## Overview of crystals that contain arsenic with calculated density, minimum direct gap, effective hole mass and effective electron mass

The table lists the density, minimum direct gap, effective hole mass and effective electron mass of 7 crystals that contain arsenic, calculated with LDA in SIESTA 5.4.2.

| crystal | density (g/cm³) | minimum direct gap (eV) | hole mass (mₑ) | electron mass (mₑ) |
|---|---|---|---|---|
| Mg6As3P (R-3m) | 2.9 | 0.670 | 0.45 | 0.09 |
| Al5AsP4 (R3m) | 2.7 | 2.213 | 0.35 | 0.32 |
| Ga4InAsP4 (R3m) | 4.6 | 0.850 | 0.19 | 0.11 |
| Ga2BAs2P (Imm2) | 5.0 | 0.606 | 0.18 | 0.32 |
| Ga2BSbAs2 (P3m1) | 5.6 | 0.860 | 0.14 | 0.12 |
| AlGa2Sb2As (P3m1) | 5.1 | 0.302 | 0.08 | 0.05 |
| AlGa2SbAs2 (I-4m2) | 5.0 | 0.337 | 0.08 | 0.03 |

In general, the density falls as the effective hole mass rises, although not in every case. Ga2BSbAs2 departs from this tendency: its effective hole mass is larger than that of AlGa2SbAs2 (0.14 mₑ against 0.08 mₑ), yet its density is higher (5.6 g/cm³ against 5.0 g/cm³).